Using PET-OMat-S+D3(BJ) as implemented in UPET, the change in volume per atom and distance to the site's neighbours were calculated for 10 point defects in crystals that contain tin. The results are shown below.

```
crystal    crystal structure                                              defect  change in volume (%)  mean distance to neighbours (Å)
SnP2O6                    R3                                              25% Si                 -2.70                           1.6081
SnSiO4                   I-4                                                5% F                  2.09                           1.6440
Zn4GeSnO8              F-43m                          Al-doped, cell of 28 atoms                 -0.89                           1.9570
ZnSnO3                   R-3                                            12.5% Cu                 -0.25                           2.0566
BaSnF4                P4/nmm                          Sb-doped, cell of 24 atoms                  0.06                           2.1313
Si3Ge5Sn2                 C2                          Ga-doped, cell of 30 atoms                  0.61                           2.4453
SnS2               CdI2 type  16.7% Ga, +1.6% biaxial strain in the (0001) plane                 -4.78                           2.5107
PtSn3SeS7                R3m                           P-doped, cell of 48 atoms                 -0.20                           2.5815
SnSe2              CdI2 type                           P-doped, cell of 27 atoms                 -4.86                           2.6341
Ga2SnI6                   R3                          Pb-doped, cell of 36 atoms                  0.41                           3.2611
```

If we sort the crystals by distance to the site's neighbours, the change in volume per atom goes up and down without a clear pattern. The change in volume per atom ranges from -4.86 % for P-doped SnSe2 up to 2.09 % for SnSiO4 with 5% F.